In the following table, 12 crystals that contain tin are compared by their elastic constant C44 and mean nearest-neighbour distance, each value calculated with SevenNet-0 in SevenNet 0.13.0.

| crystal | C44 (GPa) | mean nearest-neighbour distance (Å) |
|---|---|---|
| NaAg4Sn2 (R-3m) | 4.0 | 2.8937 |
| ErHgSn (half-Heusler) | 5.9 | 2.9800 |
| Ca2Hg3Sn (R-3m) | 6.9 | 3.1837 |
| PdRuSn8 (I-4c2) | 7.2 | 2.7935 |
| Ge11Sn (P3m1) | 9.4 | 2.5097 |
| BaSnO2 (R3m) | 19.9 | 2.2711 |
| Si3Sn (R3m) | 21.8 | 2.4123 |
| Mn6GeSnC2 (P4/mmm) | 22.5 | 2.0635 |
| Si7Ge3Sn2 (P3m1) | 22.8 | 2.4324 |
| Mg2SiSnP4 (I-4) | 30.8 | 2.3797 |
| Zr2SnC (P6_3/mmc) | 46.7 | 2.5204 |
| Ba2TaSnO6 (P4/mmm) | 59.8 | 2.2348 |

On the whole, a larger mean nearest-neighbour distance goes with a lower elastic constant C44 in this table. For Zr2SnC and BaSnO2 the tendency does not hold. With 2.5204 Å, the mean nearest-neighbour distance of Zr2SnC is larger than the 2.2711 Å of BaSnO2, yet its elastic constant C44, 46.7 GPa, is higher than 19.9 GPa. Close in mean nearest-neighbour distance (2.5097 Å and 2.5204 Å), the crystals Ge11Sn and Zr2SnC are far apart in elastic constant C44, at 9.4 GPa and 46.7 GPa.